Computed elastic constant C33, bulk modulus, minimum optical phonon frequency and mean nearest-neighbour distance for crystals of space group R3m

The table holds 9 crystals of space group R3m. It lists their elastic constant C33, bulk modulus, minimum optical phonon frequency and mean nearest-neighbour distance. UPET was used to compute these with PET-MAD-S 1.6.

```
crystal     C33 (GPa)  bulk modulus (GPa)  min. optical phonon at Γ (cm⁻¹)  mean nearest-neighbour distance (Å)
Al5Sb2As2P        128               61.35                             42.6                               2.4823
Ga3In2P5          152               72.13                             44.6                               2.4058
TiWSiC            368              201.71                            175.9                               2.2362
VGaC2             283              167.66                            149.4                               1.9068
ZrMoCN            416              264.06                            141.5                               2.2101
Hf4Te3SeS4         71               39.92                             52.8                               2.6402
MgZn2BeS4         149               72.38                             59.1                               2.2602
HfTa2WC4          407              262.08                             79.8                               2.2233
GaIn4Bi5           67               35.47                             20.7                               2.8669
```

The mean nearest-neighbour distance mostly falls as the minimum optical phonon frequency grows. A few crystals may break this pattern. TiWSiC and ZrMoCN go against this tendency. TiWSiC has the higher minimum optical phonon frequency, 175.9 cm⁻¹ against 141.5 cm⁻¹. Yet its mean nearest-neighbour distance is larger, 2.2362 Å against 2.2101 Å. TiWSiC has the highest minimum optical phonon frequency in the table, at 175.9 cm⁻¹. GaIn4Bi5 has the lowest, at 20.7 cm⁻¹. 4 crystals contain carbon. Their mean minimum optical phonon frequency is 136.7 cm⁻¹. The mean for the others is 44.0 cm⁻¹. Not all of these crystals are known to be makeable. Calculations like these cannot decide that. Some exist only on paper.